Densities of states near the Fermi level calculated for crystals of space group C222

Calculations with PBE, run in FLEUR MaX-R8.1, gave the densities of states near the Fermi level of 7 crystals of space group C222, which are listed in the table. The calculations started from crystal structures that had been relaxed with r2SCAN. The mean atomic mass was taken from the chemical formula and was not calculated.

```
crystal   mean atomic mass (u)  DOS within 0.2 eV of the Fermi level (states/eV per atom)
V2H                       34.3                                                        0.7
V2O                       39.3                                                        0.9
V2Cl                      45.8                                                        1.0
GaAlSb2                   85.1                                                        0.4
GaInSb2                  107.0                                                        0.4
Cd3Te2Se                 111.9                                                        0.0
Hg3Te2Se                 156.0                                                        0.0
```

The 3 crystals that contain vanadium had a mean density of states near the Fermi level of 0.9 states/eV per atom, against 0.2 states/eV per atom for the remaining crystals. A higher mean atomic mass tended to go with a lower density of states near the Fermi level in this set. The tendency did not hold for V2Cl and V2H. Although the mean atomic mass of V2Cl was higher (45.8 u, compared with 34.3 u), its density of states near the Fermi level came out higher (1.0 states/eV per atom, compared with 0.7 states/eV per atom).